# Computed maximum zone-centre phonon frequency without LO shift and mean nearest-neighbour distance for crystals of four elements

The table below lists the maximum zone-centre phonon frequency without LO shift and mean nearest-neighbour distance of 15 crystals of four elements, all calculated with SevenNet-l3i5 in SevenNet.

| crystal | structure | max. phonon at Γ, no LO shift (cm⁻¹) | mean nearest-neighbour distance (Å) |
|---|---|---|---|
| Hf2Pb2N3F3 | Pmmm | 700.4 | 2.261 |
| Al2Cd4CuIr | R3m | 306.9 | 2.665 |
| AlGaIn2P4 | P-4m2 | 402.1 | 2.445 |
| Hf2TiTaO8 | Pmm2 | 681.5 | 2.014 |
| TaSnPbC | P3m1 | 642.0 | 2.434 |
| Co3Ru3WMo | Pm | 258.7 | 2.568 |
| CaRu2PbO6 | I-42m | 564.0 | 2.106 |
| AlIn2SbN4 | I-4 | 615.9 | 2.035 |
| SrHfAl2O6 | R32 | 757.1 | 1.967 |
| Ni3PtSiGe3 | Pm | 315.4 | 2.370 |
| CoNi2Ru3Si3 | I-4m2 | 342.6 | 2.367 |
| TiNbAl2Ru4 | R-3m | 288.2 | 2.633 |
| Ba2TaRuO6 | Fm-3m | 771.6 | 2.199 |
| BaSr2Hf3O9 | P4/mmm | 757.8 | 2.244 |
| BaSrPb2O6 | Imm2 | 535.6 | 2.284 |

The maximum zone-centre phonon frequency without LO shift ranges from 258.7 cm⁻¹ for Co3Ru3WMo up to 771.6 cm⁻¹ for Ba2TaRuO6. On the whole, crystals with a larger mean nearest-neighbour distance have a lower maximum zone-centre phonon frequency without LO shift, though not every pair follows this. Hf2Pb2N3F3 goes against this: its mean nearest-neighbour distance is larger than that of CaRu2PbO6 (2.261 Å against 2.106 Å), yet its maximum zone-centre phonon frequency without LO shift is higher (700.4 cm⁻¹ against 564.0 cm⁻¹). TaSnPbC and BaSrPb2O6 also go against the trend: TaSnPbC has the larger mean nearest-neighbour distance (2.434 Å against 2.284 Å), yet its maximum zone-centre phonon frequency without LO shift of 642.0 cm⁻¹ is higher than the 535.6 cm⁻¹ of BaSrPb2O6. On average, the maximum zone-centre phonon frequency without LO shift is 724.2 cm⁻¹ for the 4 crystals that contain hafnium and 458.5 cm⁻¹ for the rest.

Not all of these crystals are known to be makeable. Calculations like these cannot show that, and some of the crystals exist only on paper.